## The gap between filled and empty levels, maximum shift of a host atom and defect formation energy of point defects in crystals that contain oxygen

Here we collect 9 point defects in crystals that contain oxygen and list their gap between filled and empty levels, maximum shift of a host atom and defect formation energy. All values were calculated with PBEsol, using GPAW.

| crystal | crystal structure | defect | gap between filled and empty levels (eV) | max. shift of a host atom (Å) | defect formation energy (eV) |
|---|---|---|---|---|---|
| Ge3SnO8 | Cmmm | Sn-on-Ge antisite (site 1 of 2), cell of 24 atoms | 1.445 | 0.1 | 0.33 |
| Si3GeO8 | C2 | O vacancy (site 1 of 4), cell of 23 atoms | 4.411 | 1.0 | 4.95 |
| TiO2 | P4_2/mnm | O interstitial, cell of 25 atoms | 2.096 | 0.9 | 1.78 |
| TaNbO5 | Immm | Cu interstitial, cell of 29 atoms | 0.000 | 0.6 | 2.05 |
| CrClO | – | Cl vacancy, sheet, cell of 23 atoms | 0.606 | 0.1 | 2.76 |
| YNbO4 | P2_1 | Nb vacancy, cell of 23 atoms | 0.678 | 1.5 | 14.83 |
| ZrHfTi2O8 | Pm | O vacancy (site 1 of 8), cell of 23 atoms | 0.184 | 0.1 | 5.01 |
| Cu2O | R-3m | O vacancy, cell of 23 atoms | 1.274 | 0.4 | 2.57 |
| KCu3O2 | R-3m | Cu interstitial, cell of 25 atoms | 0.000 | 2.2 | 1.12 |

If you look for a link between maximum shift of a host atom and gap between filled and empty levels in these data, you will not find a clear one. We consider only neutral defects, with energies given for exchange of atoms with the pure elements.